The minimum direct gaps were calculated for 10 crystals with the zinc-blende structure. The method is PBE+D3. The program is GPAW 26.7.0. Relaxation of the structures was done earlier, with PBEsol. The mean atomic mass is not a calculated result. It follows from the formula.

| crystal | mean atomic mass (u) | minimum direct gap (eV) |
|---|---|---|
| SiC | 20.0 | 4.5 |
| BeSe | 44.0 | 4.4 |
| AlAs | 51.0 | 2.0 |
| MgSe | 51.6 | 2.6 |
| SnC | 65.4 | 0.8 |
| BeTe | 68.3 | 3.8 |
| ZnSe | 72.2 | 1.4 |
| GaAs | 72.3 | 0.5 |
| CdSe | 95.7 | 0.6 |
| CdTe | 120.0 | 0.8 |

The minimum direct gap is largest for SiC (4.5 eV) and smallest for GaAs (0.5 eV). Crystals with a larger minimum direct gap mostly have a lower mean atomic mass. One exception is BeTe. It has a larger minimum direct gap than AlAs (3.8 eV against 2.0 eV), but a higher mean atomic mass (68.3 u against 51.0 u).